Results for crystals that contain tin: elastic constant C11 and elastic constant C33

The table below lists the elastic constant C11 and elastic constant C33 of 16 crystals that contain tin, all calculated with PBEsol in VASP.

| crystal | C11 (GPa) | C33 (GPa) |
|---|---|---|
| GeSn3S4 (R3m) | 73.7 | 53 |
| BeSnSb2 (I-42d) | 81.6 | 81 |
| Sn6SeS5 (P-3m1) | 103.2 | 86 |
| LiAuSn (P6_3/mmc) | 126.1 | 91 |
| MgSnPbS3 (P3m1) | 101.3 | 103 |
| GeSn (wurtzite) | 98.6 | 118 |
| NiAuSn4 (P4/mmm) | 107.9 | 123 |
| SnPb3Te3Se (P4/mmm) | 84.8 | 127 |
| CuAg2Sn (I-4m2) | 126.9 | 128 |
| Sn4Te3Se (P4/mmm) | 85.6 | 140 |
| Si2SnC (I-42d) | 194.7 | 155 |
| ZnCdSn2O6 (R3) | 276.1 | 179 |
| Ba2TiSnO6 (P4mm) | 303.3 | 203 |
| Na2WSnO6 (R-3) | 259.1 | 231 |
| Ba3ZrSn2O9 (P-3m1) | 282.1 | 276 |
| SnSiO4 (P-42_1m) | 299.2 | 549 |

The highest elastic constant C11 in this set belongs to Ba2TiSnO6 (303.3 GPa). The lowest belongs to GeSn3S4 (73.7 GPa). On the whole, elastic constant C33 and elastic constant C11 rise together here: a higher elastic constant C33 usually comes with a higher elastic constant C11. The trend does not hold for Sn4Te3Se and LiAuSn. Sn4Te3Se has a higher elastic constant C33 than LiAuSn (140 GPa and 91 GPa). Its elastic constant C11 of 85.6 GPa is still lower than the 126.1 GPa of LiAuSn. Grouping the rows helps here: the crystals that contain oxygen, 5 in all, have a mean elastic constant C11 of 284.0 GPa, and the others have a mean of 107.7 GPa.